For 6 crystals that contain silver, the density, Fermi velocity and mean nearest-neighbour distance were calculated with PBE+D4 in CP2K and collected in the table below.

| crystal | density (g/cm³) | mean Fermi velocity (×10⁵ m/s) | mean nearest-neighbour distance (Å) |
|---|---|---|---|
| AgF (rock salt) | 6.91 | 2.0 | 2.480 |
| AgSe (zinc blende) | 6.05 | 5.0 | 2.554 |
| AgSe3 (P4/mmm) | 6.62 | 10.8 | 2.623 |
| Al2CuAg (Pmm2) | 6.35 | 8.5 | 2.648 |
| AlAg (C2/m) | 6.85 | 9.4 | 2.750 |
| ZnAg (R-3m) | 9.15 | 12.7 | 2.766 |

In most pairs of crystals, the one with the higher Fermi velocity also had the larger mean nearest-neighbour distance. AgSe3 and Al2CuAg did not fit this. The Fermi velocity of AgSe3 was higher (10.8 ×10⁵ m/s against 8.5 ×10⁵ m/s), but its mean nearest-neighbour distance, 2.623 Å, was smaller than the 2.648 Å of Al2CuAg.